### Results for elemental crystals: maximum zone-centre phonon frequency without LO shift and transverse speed of sound

For 11 elemental crystals, the maximum zone-centre phonon frequency without LO shift and transverse speed of sound were computed with SevenNet using SevenNet-0. The values are collected in the table below.

```
crystal,structure,"max. phonon at Γ, no LO shift (cm⁻¹)",transverse speed of sound (km/s)
C,diamond,1101.5,8.849
Si,diamond,416.9,4.727
Ni,hcp,323.8,3.078
Al,hcp,229.8,2.848
Fe,hcp,217.5,2.774
Co,hcp,265.4,2.682
Pd,hcp,167.4,1.956
Ge,diamond,200.5,1.506
Sn,diamond,154.8,1.487
Pt,hcp,121.0,1.484
Ti,hcp,81.9,1.395
```

Within this set, C shows the highest transverse speed of sound and Ti the lowest. Broadly speaking, transverse speed of sound and maximum zone-centre phonon frequency without LO shift move together: the crystals whose transverse speed of sound is higher mostly show a higher maximum zone-centre phonon frequency without LO shift. A comparison of Al with Co runs the other way. With 2.848 km/s against 2.682 km/s, the transverse speed of sound of Al is higher, while its maximum zone-centre phonon frequency without LO shift, 229.8 cm⁻¹ against 265.4 cm⁻¹, is lower.